Calculated mean nearest-neighbour distance and surface energy of films with (11-20) faces

The following table holds calculated values of the mean nearest-neighbour distance and surface energy for 9 films with (11-20) faces. The calculations were done with Tersoff in LAMMPS 22 Jul 2025.

```
crystal       crystal structure    film  mean nearest-neighbour distance (Å)  surface energy (J/m²)
SiC2(11-20)               P-3m1   4.4 Å                                1.585                    1.7
Si5C3(11-20)               P3m1   4.8 Å                                1.856                    1.6
Si3C(11-20)                 R3m  10.2 Å                                1.998                    1.3
ZnO(11-20)             wurtzite   9.9 Å                                1.936                    0.6
Si2C(11-20)                P3m1   8.0 Å                                1.944                    1.4
Si9C(11-20)                 R3m   7.4 Å                                2.160                    1.0
Si7C(11-20)                P3m1   9.1 Å                                2.157                    0.8
SiC(11-20)                 P3m1   7.7 Å                                1.723                    2.3
GaAs(11-20)            wurtzite   6.0 Å                                2.438                    0.9
```

The surface energy is highest for SiC(11-20) (2.3 J/m²) and lowest for ZnO(11-20) (0.6 J/m²). A tendency can be seen for the mean nearest-neighbour distance to be smaller where the surface energy is higher. An exception is seen with Si9C(11-20) and ZnO(11-20): Si9C(11-20) has the higher surface energy (1.0 J/m² against 0.6 J/m²), yet its mean nearest-neighbour distance (2.160 Å) is larger than that of ZnO(11-20) (1.936 Å).